## Point defects in crystals that contain selenium: calculated maximum atomic spin moment and gap between filled and empty levels

The table below lists the maximum atomic spin moment and gap between filled and empty levels of 9 point defects in crystals that contain selenium, calculated with HSE06 in VASP 6.6.1. Prior to these calculations, the geometries were relaxed with r2SCAN.

| crystal | crystal structure | defect | max. spin moment of an atom (μB) | gap between filled and empty levels (eV) |
|---|---|---|---|---|
| MgSe | R3m | I-doped, cell of 24 atoms | 0.028 | 0.4 |
| MgCdSe2 | P3m1 | Sb-doped, cell of 36 atoms | 0.271 | 0.5 |
| BeCd3SeS3 | R3m | As-doped, cell of 32 atoms | 0.280 | 0.1 |
| Ag3SeNO3 | R3c | Sn-doped, cell of 32 atoms | 0.312 | 0.3 |
| Be3Cd3SeS5 | P3m1 | Be vacancy (site 3 of 3), cell of 35 atoms | 0.443 | 0.0 |
| GaCuSe2 | I-42d | 12.5% Mo | 0.838 | 0.9 |
| Cr2CdSe4 | spinel | Cd vacancy, cell of 27 atoms | 3.210 | 0.0 |
| MgZn6Te2Se5 | R3m | Fe-doped, cell of 42 atoms | 3.482 | 1.1 |
| MgMnCr4Se8 | F-43m | Se vacancy (next to 3 Cr and 1 Mn), cell of 27 atoms | 4.491 | 0.0 |

Averaged over the 4 crystals that contain cadmium, the gap between filled and empty levels is 0.1 eV, and over the others 0.5 eV. We find no systematic dependence of the gap between filled and empty levels on the maximum atomic spin moment among these crystals.